The Young's modulus and density of crystals that contain germanium

This table covers 18 crystals that contain germanium. For each, the Young's modulus and density were computed with PBEsol. VASP 6.6.1 was used.

| crystal | Young's modulus (GPa) | density (g/cm³) |
|---|---|---|
| WGe (WC type) | 278 | 13.626 |
| GeSnSe4 (I-4) | 23 | 4.913 |
| SiGeO4 (I-4) | 53 | 2.947 |
| Ge2SnN4 (P2_1/m) | 150 | 5.536 |
| YGe (Cmcm) | 145 | 6.096 |
| Ti2SiGeO8 (I-4m2) | 241 | 4.454 |
| CdGeH2O4 (Pm) | 160 | 5.837 |
| GeTeO4 (Cmmm) | 202 | 6.150 |
| Ti2SiGe (P-6m2) | 119 | 4.818 |
| Sr2Ge (Pnma) | 43 | 4.216 |
| CuGeP2 (I-42d) | 53 | 4.473 |
| Mn6ZnGeC2 (P4/mmm) | 267 | 7.638 |
| TiMoGe (P3m1) | 69 | 7.422 |
| CsGeI3 (cubic perovskite) | 32 | 4.814 |
| MoSiGe (P4/nmm) | 386 | 7.734 |
| K2BaGeO4 (I-4) | 20 | 3.668 |
| Ge2SeS (R-3m) | 123 | 5.256 |
| GePbC2 (P-4m2) | 227 | 8.556 |

Crystals with a higher density mostly have a higher Young's modulus as well. This is a tendency, not a strict rule. Against this tendency, the Young's modulus of TiMoGe (69 GPa) is lower than that of Ti2SiGeO8 (241 GPa), although TiMoGe has a higher density (7.422 g/cm³ against 4.454 g/cm³). A close pair in density is formed by Ti2SiGeO8 and CuGeP2, with 4.454 g/cm³ and 4.473 g/cm³. In Young's modulus they are clearly apart: 241 GPa and 53 GPa. At the top of the range in Young's modulus stands MoSiGe, with 386 GPa. At the bottom stands K2BaGeO4, with 20 GPa.